Table of band gap, effective electron mass and volume per atom for crystals that contain indium

This entry recorded the band gap, effective electron mass and volume per atom of 8 crystals that contain indium. All values were calculated at the r2SCAN level with VASP. Whether every one of these crystals can be made was not shown by these calculations. Some of them exist only on paper.

| crystal | structure | band gap (eV) | electron mass (mₑ) | volume per atom (Å³) |
|---|---|---|---|---|
| In2AsP | F-43m | 0.50 | 0.037 | 27.09 |
| In2O3 | Fdd2 | 1.18 | 0.178 | 12.29 |
| Sc3Al3In5BN12 | P31m | 1.36 | 0.203 | 12.99 |
| YSc2In3N6 | Cm | 1.50 | 0.171 | 12.63 |
| Al4GaInAs6 | C222 | 1.72 | 0.116 | 23.69 |
| In2O3 | R-3 | 1.78 | 0.205 | 13.53 |
| InNO4 | P3_121 | 2.39 | 0.331 | 9.94 |
| In2SiGeO7 | Cm | 3.15 | 0.320 | 12.50 |

The crystals with the larger volume per atom generally had the smaller effective electron mass. Not every crystal followed this tendency. In2O3 (R-3), with a volume per atom of 13.53 Å³, had a larger volume per atom than In2O3 (Fdd2) (12.29 Å³), yet its effective electron mass of 0.205 mₑ was larger than the 0.178 mₑ of In2O3 (Fdd2). The largest volume per atom was calculated for In2AsP, at 27.09 Å³, and the smallest volume per atom for InNO4, at 9.94 Å³. For the 4 crystals that contain oxygen, the mean volume per atom came to 12.06 Å³. The remaining crystals averaged 19.10 Å³. With a volume per atom of 12.29 Å³, In2O3 (Fdd2) was close to In2SiGeO7 (12.50 Å³), but its effective electron mass of 0.178 mₑ differed clearly from the 0.320 mₑ of In2SiGeO7.